The table below lists the maximum zone-centre phonon frequency without LO shift, elastic constant C13 and mean nearest-neighbour distance of 10 crystals that contain tellurium, all calculated with PET-MAD-S 1.6 in UPET 0.3.1.

```
crystal      structure  max. phonon at Γ, no LO shift (cm⁻¹)  C13 (GPa)  mean nearest-neighbour distance (Å)
Mg2Zn3BeTe6       P3m1                                   453       24.5                                 2.62
Zn6TeSe3S2        P3m1                                   325       35.2                                 2.41
Sc3AgAs2Te2      P-4m2                                   283       34.5                                 2.70
Cd3TeSeS          P3m1                                   264       31.7                                 2.63
ZnHgTeSe          P3m1                                   203       28.4                                 2.56
HgZnTe2           P3m1                                   173       27.0                                 2.70
NaAsTe2         P4/mbm                                   162        9.7                                 2.94
GeSn2Te2Se       P-3m1                                   153       32.4                                 3.01
Bi4TeSe3          R-3m                                   133       47.4                                 3.08
ZnPbTe2           R-3m                                   121       31.0                                 2.99
```

Among these crystals, the highest maximum zone-centre phonon frequency without LO shift belongs to Mg2Zn3BeTe6 (453 cm⁻¹) and the lowest maximum zone-centre phonon frequency without LO shift to ZnPbTe2 (121 cm⁻¹). Where the mean nearest-neighbour distance is larger, the maximum zone-centre phonon frequency without LO shift is mostly lower. For Sc3AgAs2Te2 and ZnHgTeSe the tendency does not hold. With 2.70 Å, the mean nearest-neighbour distance of Sc3AgAs2Te2 is larger than the 2.56 Å of ZnHgTeSe, yet its maximum zone-centre phonon frequency without LO shift, 283 cm⁻¹, is higher than 203 cm⁻¹. Mg2Zn3BeTe6 and Cd3TeSeS have nearly the same mean nearest-neighbour distance, 2.62 Å and 2.63 Å, but clearly different maximum zone-centre phonon frequency without LO shift, 453 cm⁻¹ and 264 cm⁻¹.